For 12 crystals with the Heusler structure, the maximum zone-centre phonon frequency without LO shift and mean nearest-neighbour distance were calculated with PET-OMAD-S, using UPET 0.3.1, and the results are collected in the following table.

| crystal | max. phonon at Γ, no LO shift (cm⁻¹) | mean nearest-neighbour distance (Å) |
|---|---|---|
| LuTlCu2 | 147.46 | 2.82 |
| MgZnAg2 | 248.93 | 2.76 |
| LiPd2Bi | 307.97 | 2.79 |
| ZrZnIr2 | 216.31 | 2.71 |
| TiInAg2 | 180.22 | 2.83 |
| MgNi2Sn | 288.00 | 2.64 |
| ScAlCu2 | 281.46 | 2.65 |
| SrTlHg2 | 110.64 | 3.26 |
| Ta2CdMo | 194.53 | 2.82 |
| LiCu2Ge | 404.67 | 2.51 |
| LiAl2Cu | 417.95 | 2.59 |
| LiIn2Rh | 334.69 | 2.78 |

The largest mean nearest-neighbour distance in the table is found for SrTlHg2, at 3.26 Å, and the smallest mean nearest-neighbour distance for LiCu2Ge, at 2.51 Å. A tendency can be seen in the table: where the mean nearest-neighbour distance is larger, the maximum zone-centre phonon frequency without LO shift is usually lower. The trend does not hold for LiPd2Bi and ZrZnIr2: although LiPd2Bi has the larger mean nearest-neighbour distance of the two (2.79 Å against 2.71 Å), its maximum zone-centre phonon frequency without LO shift of 307.97 cm⁻¹ is higher than the 216.31 cm⁻¹ of ZrZnIr2. The crystals LuTlCu2 and LiPd2Bi have nearly the same mean nearest-neighbour distance (2.82 Å and 2.79 Å), yet their values of maximum zone-centre phonon frequency without LO shift differ clearly: 147.46 cm⁻¹ against 307.97 cm⁻¹.